The table holds calculated ionisation energy, electron affinity and band gap for 7 films with (001) faces. The method was r2SCAN, and the program was the unnamed code.

```
crystal       crystal structure                     film  ionisation energy (eV)  electron affinity (eV)  band gap (eV)
TiO2(001)                rutile                    8.8 Å                   6.635                    3.76            2.9
MgH2(001)                rutile                    9.0 Å                   5.742                    1.66            4.1
LiAgCl2(001)                  –  11 Å, Li at the surface                   5.715                    3.09            2.6
Ge(001)                 diamond          4.3 Å, H-capped                   5.617                    2.99            2.6
SiGe(001)                  C2/c          4.8 Å, H-capped                   5.070                    2.92            2.1
Si(001)                    Ia-3         10.0 Å, H-capped                   4.436                    3.80            0.6
YSc2N3(001)                Cmcm                    7.0 Å                   3.407                    2.64            0.8
```

As a rule, the band gap is larger in the crystals whose ionisation energy is higher. The rule is not strict. Not every pair follows the trend. Take TiO2(001) and MgH2(001), with an ionisation energy of 6.635 eV and 5.742 eV. The band gap values are 2.9 eV and 4.1 eV. So the band gap of TiO2(001) is smaller, against the trend.